Minimum direct gap and lattice parameter c of crystals of space group C2/m that contain sulfur

The table below lists 7 crystals of space group C2/m that contain sulfur with their minimum direct gap and lattice parameter c. All values were calculated with optB88-vdW in SIESTA.

```json
[
  {"crystal": "NbS2Cl2", "minimum direct gap (eV)": 1.249, "c (Å)": 6.67},
  {"crystal": "MnPS3", "minimum direct gap (eV)": 1.156, "c (Å)": 6.76},
  {"crystal": "ZrSeS", "minimum direct gap (eV)": 0.683, "c (Å)": 6.47},
  {"crystal": "CdSbS3", "minimum direct gap (eV)": 0.930, "c (Å)": 6.98},
  {"crystal": "MnBiS3", "minimum direct gap (eV)": 0.677, "c (Å)": 6.71},
  {"crystal": "PtSnS4", "minimum direct gap (eV)": 1.181, "c (Å)": 6.36},
  {"crystal": "FePS3", "minimum direct gap (eV)": 0.241, "c (Å)": 6.65}
]
```

There is no clear connection between the minimum direct gap and the lattice parameter c of these crystals. The lattice parameter c is largest for CdSbS3 (6.98 Å) and smallest for PtSnS4 (6.36 Å).